### Computed volume per atom and density: crystals of space group P3m1

For 10 crystals of space group P3m1, volume per atom and density were calculated with PBE+D3(BJ), using VASP 6.6.1.

| crystal | volume per atom (Å³) | density (g/cm³) |
|---|---|---|
| ZrSn2Te3Se3 | 27.4 | 6.4 |
| Ga4Tl4Se5S3 | 26.3 | 6.3 |
| In2CuAu3SnBi2 | 24.1 | 10.9 |
| GaAgSeS | 24.1 | 5.0 |
| Hf4SeS7 | 21.9 | 6.4 |
| In2AgAu2 | 20.2 | 12.0 |
| Mo2TeSe | 18.8 | 8.8 |
| NbW3SeS7 | 18.0 | 7.3 |
| Ta3NbBr4N4 | 17.1 | 8.2 |
| LiNbO2 | 9.7 | 5.6 |

Volume per atom ranges from 9.7 Å³ for LiNbO2 to 27.4 Å³ for ZrSn2Te3Se3. In this table the density and the volume per atom show no clear relation. Density equals the mean atomic mass divided by the volume per atom. With mass in u and volume in Å³, multiplying by 1.6605 gives g/cm³.